## Computed formation energy and net spin moment per atom for crystals of space group Immm

The table covers 8 crystals of space group Immm. Each row gives the formation energy and net spin moment per atom as calculated with PBE in Quantum ESPRESSO.

```
crystal    formation energy (eV/atom)  net moment per atom (μB)
Zr3VO8                          -3.07                      0.08
Ti2TaVO8                        -2.81                      0.17
TiRu2GeO8                       -1.57                      0.17
HfV3O8                          -2.58                      0.25
V3CrO8                          -2.26                      0.42
Co3Cu2                           0.11                      1.01
MnFeNi5Pt                       -0.16                      1.26
Fe2Ni3                          -0.07                      1.45
```

There is a tendency for the net spin moment per atom to be larger where the formation energy is higher. Compare TiRu2GeO8 with HfV3O8: at -1.57 eV/atom against -2.58 eV/atom, the formation energy of TiRu2GeO8 is higher, while its net spin moment per atom of 0.17 μB is smaller than the 0.25 μB of HfV3O8. Co3Cu2 has the highest formation energy in the table at 0.11 eV/atom, and Zr3VO8 the lowest formation energy at -3.07 eV/atom.